**Crystals of four elements: calculated elastic constant C13, elastic constant C44, volume per atom and bulk modulus**

Here we give the elastic constant C13, elastic constant C44, volume per atom and bulk modulus for 13 crystals of four elements. These are calculated values, obtained with MACE-MPA-0 in MACE 0.3.16. Some of the crystals considered here exist only on paper, and calculations like these do not show which of them can be made.

| crystal | structure | C13 (GPa) | C44 (GPa) | volume per atom (Å³) | bulk modulus (GPa) |
|---|---|---|---|---|---|
| HfTiMoN3 | I4mm | 172.1 | 77 | 10.72 | 273.1 |
| MgZn4CoO6 | P3m1 | 93.5 | 38 | 12.34 | 128.8 |
| Sc2FeBiO6 | R3 | 104.5 | 56 | 12.79 | 154.8 |
| Li5MoAs2N | P4/mmm | 34.5 | 36 | 13.91 | 61.4 |
| Ba2ZrTiO6 | P4/mmm | 93.5 | 91 | 14.24 | 155.2 |
| ZnCd2CuO4 | P3m1 | 88.0 | 15 | 14.40 | 104.9 |
| Hf2Ti2CN | I-4m2 | 106.9 | 92 | 14.42 | 171.5 |
| CsLaHf2O6 | P4/mmm | 103.1 | 80 | 14.49 | 169.2 |
| Li2NbOsS6 | R-3 | 49.6 | 26 | 17.91 | 59.7 |
| Sc2AlGaS6 | R3 | 55.2 | 30 | 19.67 | 83.5 |
| MgBe3Te2S2 | R3m | 31.9 | 27 | 21.11 | 58.1 |
| Li2GaInS4 | I-4 | 34.9 | 33 | 22.00 | 41.2 |
| AlGa4In3As8 | R3m | 31.8 | 22 | 25.96 | 56.6 |

In this set, a higher bulk modulus generally comes with a higher elastic constant C44, although the relation is not strict. Compare ZnCd2CuO4 and Li2GaInS4. The bulk modulus of ZnCd2CuO4 (104.9 GPa) is higher than that of Li2GaInS4 (41.2 GPa), but the elastic constant C44 of ZnCd2CuO4 (15 GPa) is lower than that of Li2GaInS4 (33 GPa). ZnCd2CuO4 and Hf2Ti2CN mark the lower and upper limits of the elastic constant C44, with 15 GPa and 92 GPa respectively. Compare Sc2FeBiO6 (bulk modulus 154.8 GPa, elastic constant C44 56 GPa) with Ba2ZrTiO6 (bulk modulus 155.2 GPa, elastic constant C44 91 GPa). The bulk modulus nearly agrees, while the elastic constant C44 does not.